**Crystals that contain copper: basal-plane lattice thermal conductivity at 300 K, band gap and volume per atom**

We report the basal-plane lattice thermal conductivity at 300 K, band gap and volume per atom of 9 crystals that contain copper, calculated at the r2SCAN level with the unnamed code.

```
crystal             basal-plane lattice thermal conductivity at 300 K (W/(m K))  band gap (eV)  volume per atom (Å³)
Cu2ZnSnS4 (I-4)                                                             9.4           0.47                  19.8
InCuTe2 (I-42d)                                                             7.9           0.43                  30.3
CuBSe2 (I-42d)                                                              7.0           1.72                  16.9
Cu3SbS4 (I-42m)                                                             6.5           0.00                  19.4
ZnCu2PbSe4 (I-4)                                                            5.0           0.00                  23.9
In2CuAgTe4 (I-4)                                                            3.5           0.44                  32.1
Cu2AgSbSe4 (I-42m)                                                          1.5           0.00                  24.2
GaCuHg2S4 (I-4)                                                             1.2           0.18                  22.0
Cu2AgPSe4 (I-42m)                                                           0.9           0.53                  21.8
```

With 9.4 W/(m K), the basal-plane lattice thermal conductivity at 300 K of Cu2ZnSnS4 is the highest in the set. At the other end, Cu2AgPSe4 has 0.9 W/(m K). No clear relation between volume per atom and basal-plane lattice thermal conductivity at 300 K is apparent in this table.

Among the 3 crystals that contain silver, the mean basal-plane lattice thermal conductivity at 300 K is 2.0 W/(m K). For all others it is 6.2 W/(m K). For ZnCu2PbSe4 and Cu2AgSbSe4, the volumes per atom almost coincide at 23.9 Å³ and 24.2 Å³, while the basal-plane lattice thermal conductivities at 300 K are 5.0 W/(m K) and 1.5 W/(m K).